Computed mean nearest-neighbour distance and band gap for a set of crystals that contain germanium

The table lists the mean nearest-neighbour distance and band gap of 12 crystals that contain germanium. We calculate all values with PBE+U in VASP.

```
crystal            mean nearest-neighbour distance (Å)  band gap (eV)
CdGeP2 (I-42d)                                   2.424           0.60
GeSnO4 (F-43m)                                   1.785           1.69
Ge2TeS (P4/mmm)                                  2.885           0.00
SiGeO4 (F-43m)                                   1.639           3.79
ZnGeN2 (R-3m)                                    2.096           0.83
ZrTiGe2O6 (Fm-3m)                                2.147           1.59
GeO2 (P6_222)                                    1.773           2.70
MnGeO3 (R-3)                                     1.956           1.92
Zr2GeO6 (C222)                                   1.860           4.41
Ti2GeO6 (C222)                                   1.809           3.74
TiGeO4 (F-43m)                                   1.782           4.05
Si2GeSnO8 (P-4m2)                                1.654           3.14
```

The mean nearest-neighbour distance and the band gap run in opposite directions: where the mean nearest-neighbour distance is larger, the band gap is usually smaller. Zr2GeO6 and GeO2 illustrate a departure: the mean nearest-neighbour distance is 1.860 Å for Zr2GeO6 and 1.773 Å for GeO2, but the band gap of Zr2GeO6 (4.41 eV) is larger than that of GeO2 (2.70 eV). GeSnO4 and Ti2GeO6 have nearly the same mean nearest-neighbour distance (1.785 Å and 1.809 Å) but clearly different band gap (1.69 eV and 3.74 eV).